# Computed electron affinity, band gap and ionisation energy for films with (100) faces

For 6 films with (100) faces, the electron affinity, band gap and ionisation energy given below were calculated at the PBEsol level using VASP.

| crystal | crystal structure | film | electron affinity (eV) | band gap (eV) | ionisation energy (eV) |
|---|---|---|---|---|---|
| HfTiO4(100) | C2/m | 15.2 Å | 3.8 | 2.21 | 6.009 |
| HfO2(100) | – | 7 Å, O at the surface | 2.1 | 3.73 | 5.819 |
| CdO(100) | P4_2/mnm | 6.1 Å | 4.9 | 0.51 | 5.404 |
| BaTe3(100) | P-42_1m | 7.9 Å | 4.2 | 1.05 | 5.197 |
| CuSbS2(100) | Pnma | 6.0 Å | 4.8 | 0.25 | 5.017 |
| Y2Sc3N5(100) | – | 10 Å, Y at the surface | 2.8 | 0.30 | 3.113 |

Ionisation energy and band gap broadly go together in this set, with a higher ionisation energy usually matched by a larger band gap. HfTiO4(100) and HfO2(100) run against this tendency. The ionisation energy of HfTiO4(100) is higher (6.009 eV against 5.819 eV), yet its band gap is smaller (2.21 eV against 3.73 eV). The largest band gap in the table belongs to HfO2(100) (3.73 eV). The smallest belongs to CuSbS2(100) (0.25 eV). A mean band gap of 2.15 eV is found for the 3 entries that contain oxygen, as against 0.53 eV for the others.